**Formation energy, volume per atom and density across crystals of space group P4_2/mnm**

Below you'll find 8 crystals of space group P4_2/mnm with their formation energy, volume per atom and density. These are calculated values. The method was PBEsol, run in CP2K.

| crystal | formation energy (eV/atom) | volume per atom (Å³) | density (g/cm³) |
|---|---|---|---|
| VO2 | -2.447 | 9.71 | 4.7 |
| ZnO | -1.412 | 12.53 | 5.4 |
| NbO2 | -2.562 | 11.80 | 5.9 |
| RuO2 | -1.112 | 10.43 | 7.1 |
| LuNi4P2 | -0.902 | 12.28 | 9.1 |
| In3Ir | -0.125 | 22.26 | 10.0 |
| LuPd4P2 | -0.821 | 15.50 | 10.1 |
| LuPt4P2 | -0.769 | 15.85 | 15.2 |

The formation energy of In3Ir is the highest here, -0.125 eV/atom. The formation energy of NbO2 is the lowest, -2.562 eV/atom. Crystals with a higher density mostly have a higher formation energy as well. It is a tendency, not a strict rule. Against this, NbO2 has a higher density than VO2 (5.9 g/cm³ against 4.7 g/cm³). Its formation energy, -2.562 eV/atom, is lower than that of VO2, -2.447 eV/atom.